For 11 crystals that contain nitrogen, the Young's modulus and volume per atom were calculated with PET-OMAD-S in UPET 0.3.1, and the results are collected below.

```
crystal	structure	Young's modulus (GPa)	volume per atom (Å³)
TaNb4CN4	Amm2	453.2	10.8
VWN2	Pmm2	465.1	9.3
Sc4Al2GaInN8	P2/m	339.8	10.5
Mg4HfN4	P-43m	181.2	13.0
ZrHf4N5	I4/m	385.4	11.4
TaVWN3	Amm2	482.1	9.8
AlGa5PN5	P3m1	205.4	12.4
NaSbN2	R-3m	175.2	12.6
B3PN2	I-4m2	539.3	7.6
Ti3Nb2N5	R-3m	380.6	9.8
TaNbN	P4/nmm	252.2	12.9
```

The volume per atom ranges from 7.6 Å³ for B3PN2 up to 13.0 Å³ for Mg4HfN4. The volume per atom and the Young's modulus largely run against each other: a larger volume per atom usually comes with a lower Young's modulus. TaNb4CN4 and Ti3Nb2N5 provide a counterexample. The volume per atom of TaNb4CN4 is larger (10.8 Å³ against 9.8 Å³), but the Young's modulus of TaNb4CN4 is higher (453.2 GPa against 380.6 GPa). ZrHf4N5 and Sc4Al2GaInN8 also go against the tendency. With 11.4 Å³ for ZrHf4N5 and 10.5 Å³ for Sc4Al2GaInN8, ZrHf4N5 has the larger volume per atom, and yet its Young's modulus of 385.4 GPa is higher than that of Sc4Al2GaInN8 at 339.8 GPa.